This table lists the lattice parameter a and elastic constant C13 of 16 crystals of space group P6_3mc. All values were calculated with PET-OMat-S+D3(BJ) in UPET.

\begin{tabular}{lrr}
\hline
crystal & a (Å) & C13 (GPa) \\
\hline
In2SbI & 4.593 & 7 \\
Al2SeS & 3.644 & 9 \\
GaSe & 3.777 & 10 \\
GaInSe2 & 3.905 & 12 \\
ZnPbTe2 & 4.337 & 12 \\
InSe & 4.045 & 13 \\
Ga2InSb3 & 4.428 & 22 \\
Ga2InAs3 & 4.110 & 29 \\
Ga2InP3 & 3.943 & 37 \\
Al3As2P & 3.952 & 39 \\
NbInC2 & 3.560 & 87 \\
TaInC2 & 3.548 & 91 \\
VInC2 & 3.422 & 95 \\
NbGaC2 & 3.411 & 95 \\
TaGaC2 & 3.409 & 96 \\
ZrSiC2 & 3.362 & 96 \\
\hline
\end{tabular}

- The elastic constant C13 decreases steadily as one element moves down its group of the periodic table: Ga2InP3 37 GPa, Ga2InAs3 29 GPa, Ga2InSb3 22 GPa.
- Across the table, a larger lattice parameter a tends to go with a lower elastic constant C13.
- Compare Ga2InAs3 with Al2SeS. Although Ga2InAs3 has the larger lattice parameter a (4.110 Å, against 3.644 Å), its elastic constant C13 of 29 GPa is higher than the 9 GPa of Al2SeS.
- Likewise, the lattice parameter a of Ga2InSb3 (4.428 Å) is larger than the lattice parameter a of GaSe (3.777 Å), whereas the elastic constant C13 of Ga2InSb3 (22 GPa) is higher than that of GaSe (10 GPa).
- If you separate the 6 crystals that contain carbon from the others, their mean elastic constant C13 is 93 GPa, against 19 GPa for the remainder.